Table entries give the surface energy and mean nearest-neighbour distance for 9 films that contain cobalt. These values come from MACE-MPA-0 calculations carried out in MACE.

| crystal | crystal structure | film | surface energy (J/m²) | mean nearest-neighbour distance (Å) |
|---|---|---|---|---|
| CoRh(11-20) | R-3m | 9.1 Å | 2.309 | 2.5291 |
| Co4NiPt2(100) | C2/m | 4.2 Å | 2.138 | 2.4270 |
| TiTaAl3Co(010) | Amm2 | 5.5 Å | 1.910 | 2.5932 |
| CoCu(11-20) | WC type | 4.9 Å | 1.829 | 2.3878 |
| CoPd(11-20) | R-3m | 5.4 Å | 1.671 | 2.4789 |
| CoPtW2P2(100) | Pmn2_1 | 5.9 Å | 1.629 | 2.3248 |
| V3Co2RuSi3(100) | Imm2 | 5.8 Å | 1.556 | 2.2945 |
| Co3Ge2(11-20) | P-6m2 | 5.8 Å | 1.432 | 2.3833 |
| ZnCrFeCo(110) | F-43m | 4.1 Å | 1.367 | 2.4051 |

A larger mean nearest-neighbour distance usually goes together with a higher surface energy in this table. The tendency does not hold for ZnCrFeCo(110) and CoPtW2P2(100). Of the two, ZnCrFeCo(110) has the larger mean nearest-neighbour distance, at 2.4051 Å compared with 2.3248 Å. Its surface energy, however, is lower: 1.367 J/m² compared with 1.629 J/m².